Computed volume per atom, density of states near the Fermi level and formation energy for crystals that contain hafnium

Calculations with PBEsol in GPAW 26.7.0 supply the volume per atom, density of states near the Fermi level and formation energy of 6 crystals that contain hafnium, which the following table sets side by side. Unlike the other columns, the mean atomic mass needs no calculation beyond the formula itself.

```
crystal    structure  volume per atom (Å³)  DOS within 0.2 eV of the Fermi level (states/eV per atom)  mean atomic mass (u)  formation energy (eV/atom)
HfNi2Sb     P6_3/mmc                 15.29                                                       0.70                   104                      -0.585
HfNi            Cmcm                 15.75                                                       0.64                   119                      -0.520
Hf4ZnPt         C2/m                 18.99                                                       0.63                   162                      -0.467
Hf2VNiSi4         Pm                 15.09                                                       0.49                    72                      -0.486
HfWO4          I-4m2                 12.39                                                       0.43                    71                      -2.516
ZrHfC2          Pmmn                 12.49                                                       0.15                    73                      -0.972
```

Crystals with a larger volume per atom mostly have a higher mean atomic mass as well. Compare Hf2VNiSi4 with ZrHfC2. The volume per atom is larger for Hf2VNiSi4, 15.09 Å³ against 12.49 Å³, and still the mean atomic mass of Hf2VNiSi4 is lower: 72 u against 73 u. The volume per atom ranges from 12.39 Å³ for HfWO4 up to 18.99 Å³ for Hf4ZnPt.